## Computed band gap and effective hole mass for a set of crystals that contain scandium

The table contains 13 crystals that contain scandium. For each crystal it shows the band gap and effective hole mass, calculated with WC in SIESTA 5.4.2.

```
crystal,structure,band gap (eV),hole mass (mₑ)
Y2ScAlO6,R3,4.567,1.808
LuScO3,P3m1,3.561,0.819
LaScO3,P3m1,3.532,1.964
ScGa2BiO6,R3,2.834,2.007
LuScV2O8,I-4m2,2.685,5.001
ScInGe2O7,C2,2.649,1.342
YScAlInN4,P2/m,1.413,0.804
Sc5InN6,Cm,1.042,0.412
Sc4AlIn3N8,Cm,1.005,0.502
Sc4AlGa2InN8,Cm,0.831,0.614
Sc4AlGa3N8,Cm,0.737,0.617
Sc5Ga2N7,R-3m,0.538,0.671
Sc3InN4,Pm-3m,0.416,0.545
```

Crystals with a larger effective hole mass mostly have a larger band gap as well. This is a tendency, not a strict rule. Sc5Ga2N7 and Sc5InN6 do not follow this tendency. Sc5Ga2N7 has the larger effective hole mass (0.671 mₑ against 0.412 mₑ), but its band gap is smaller (0.538 eV against 1.042 eV). The band gap is largest for Y2ScAlO6, at 4.567 eV, and smallest for Sc3InN4, at 0.416 eV.